Crystals that contain selenium: minimum direct gap, minimum optical phonon frequency and elastic constant C33

For 8 crystals that contain selenium, the minimum direct gap, minimum optical phonon frequency and elastic constant C33 were calculated with WC using SIESTA 5.4.2, and the results are given below.

| crystal | structure | minimum direct gap (eV) | min. optical phonon at Γ (cm⁻¹) | C33 (GPa) |
|---|---|---|---|---|
| ZnAlPSe | R3m | 2.1 | 74.0 | 140.1 |
| BaLi2Se2 | I4/mmm | 1.6 | 72.2 | 74.5 |
| Sn2SeO3 | R-3m | 1.5 | 57.7 | 151.3 |
| ZnSe | wurtzite | 1.4 | 44.3 | 118.1 |
| ZnSnTeSe | P3m1 | 1.2 | 18.5 | 54.6 |
| Zn3Cd2Se2S3 | R3m | 0.8 | 24.1 | 111.3 |
| Zn3CdSeS3 | P3m1 | 0.8 | 29.3 | 121.7 |
| MgHgSe2 | P3m1 | 0.4 | 35.7 | 69.0 |

Where the minimum optical phonon frequency is higher, the minimum direct gap is mostly larger too. MgHgSe2 and ZnSnTeSe go against this tendency. The minimum optical phonon frequency of MgHgSe2 is higher (35.7 cm⁻¹ against 18.5 cm⁻¹), yet its minimum direct gap is smaller: 0.4 eV against 1.2 eV. ZnAlPSe has the largest minimum direct gap, 2.1 eV, while MgHgSe2 has the smallest, 0.4 eV. These results do not establish that every listed crystal can be synthesized. Some are known only from calculations.